# Density, transverse speed of sound, maximum zone-centre phonon frequency without LO shift and elastic constant C13 across crystals of two elements

We run HSE06 calculations in the unnamed plane-wave code on 7 crystals of two elements and collect their density, transverse speed of sound, maximum zone-centre phonon frequency without LO shift and elastic constant C13 in the table below.

| crystal | structure | density (g/cm³) | transverse speed of sound (km/s) | max. phonon at Γ, no LO shift (cm⁻¹) | C13 (GPa) |
|---|---|---|---|---|---|
| TiO2 | rutile | 4.29 | 5.431 | 828.80 | 172 |
| NbO2 | I4_1/a | 5.95 | 4.094 | 835.05 | 177 |
| Cu2Ir | CdI2 type | 13.78 | 2.553 | 237.33 | 113 |
| InNi3 | I4/mmm | 9.56 | 2.359 | 254.86 | 157 |
| Pd3Se2 | R32 | 8.44 | 2.022 | 220.27 | 56 |
| CuAg | WC type | 9.42 | 1.863 | 183.74 | 65 |
| Au4W | I4/m | 19.07 | 1.369 | 150.62 | 167 |

When the transverse speed of sound goes up, the maximum zone-centre phonon frequency without LO shift mostly goes up with it. Compare TiO2 with NbO2. With 5.431 km/s against 4.094 km/s, TiO2 has the higher transverse speed of sound, yet its maximum zone-centre phonon frequency without LO shift of 828.80 cm⁻¹ comes out lower than the 835.05 cm⁻¹ we find for NbO2. The transverse speed of sound runs from 1.369 km/s for Au4W up to 5.431 km/s for TiO2.